**Crystals that contain iron: density of states near the Fermi level, maximum atomic spin moment and degree of spin polarisation near the Fermi level**

The data set covers 8 crystals that contain iron. For each of them it gives the density of states near the Fermi level, maximum atomic spin moment and degree of spin polarisation near the Fermi level, calculated with optB88-vdW using SIESTA. These calculations start from structures that had already been relaxed with PBEsol.

```json
[
  {"crystal": "MnFeNi5Pt", "structure": "P4/mmm", "DOS within 0.2 eV of the Fermi level (states/eV per atom)": 0.77, "max. spin moment of an atom (μB)": 3.164, "degree of spin polarisation (%)": 34.3},
  {"crystal": "Fe3NiPdPt", "structure": "P4mm", "DOS within 0.2 eV of the Fermi level (states/eV per atom)": 1.02, "max. spin moment of an atom (μB)": 3.041, "degree of spin polarisation (%)": 71.5},
  {"crystal": "Fe4Co3Rh", "structure": "P4/mmm", "DOS within 0.2 eV of the Fermi level (states/eV per atom)": 0.85, "max. spin moment of an atom (μB)": 2.842, "degree of spin polarisation (%)": 65.2},
  {"crystal": "MnFeCo3Pd3", "structure": "Amm2", "DOS within 0.2 eV of the Fermi level (states/eV per atom)": 0.96, "max. spin moment of an atom (μB)": 3.348, "degree of spin polarisation (%)": 59.4},
  {"crystal": "Fe2CoNi4Pt", "structure": "Pmm2", "DOS within 0.2 eV of the Fermi level (states/eV per atom)": 0.68, "max. spin moment of an atom (μB)": 2.892, "degree of spin polarisation (%)": 52.5},
  {"crystal": "FeCo4", "structure": "C2/m", "DOS within 0.2 eV of the Fermi level (states/eV per atom)": 1.02, "max. spin moment of an atom (μB)": 2.534, "degree of spin polarisation (%)": 61.9},
  {"crystal": "MnFeNi3Pd3", "structure": "Amm2", "DOS within 0.2 eV of the Fermi level (states/eV per atom)": 0.67, "max. spin moment of an atom (μB)": 3.496, "degree of spin polarisation (%)": 48.2},
  {"crystal": "Fe5Co4Pt", "structure": "P4/mmm", "DOS within 0.2 eV of the Fermi level (states/eV per atom)": 0.78, "max. spin moment of an atom (μB)": 2.777, "degree of spin polarisation (%)": 59.1}
]
```

A higher density of states near the Fermi level usually goes with a higher degree of spin polarisation near the Fermi level in this table, with some exceptions. Not every pair follows this. MnFeNi5Pt has a higher density of states near the Fermi level than Fe2CoNi4Pt, 0.77 states/eV per atom against 0.68 states/eV per atom, yet its degree of spin polarisation near the Fermi level is lower: 34.3 % against 52.5 %.